**Table of electron affinity and band gap for films with (11-20) faces**

Each row of the table is one of 7 films with (11-20) faces. The columns give the electron affinity and band gap. All entries were obtained with BLYP in SIESTA.

```
crystal          crystal structure                    film  electron affinity (eV)  band gap (eV)
Al2PN(11-20)                  P3m1                   5.2 Å                     3.7            1.4
HgCdTe2(11-20)                   –  9 Å, Te at the surface                     3.8            0.9
Li4CdP2(11-20)                R-3m                   6.6 Å                     2.7            0.9
CdS(11-20)                       –   8 Å, S at the surface                     3.9            1.9
CdHgTeS(11-20)                   –   9 Å, S at the surface                     4.4            0.7
CdHgTeSe(11-20)                  –  9 Å, Se at the surface                     4.3            0.8
WO3(11-20)                  P6/mmm                   8.6 Å                     6.0            0.6
```

The electron affinity ranges from 2.7 eV for Li4CdP2(11-20) to 6.0 eV for WO3(11-20). Crystals with a larger band gap mostly have a smaller electron affinity. Compare CdS(11-20) with Li4CdP2(11-20). CdS(11-20) has the larger band gap of the two, 1.9 eV against 0.9 eV. Its electron affinity is still larger, 3.9 eV against 2.7 eV. This pair is an exception.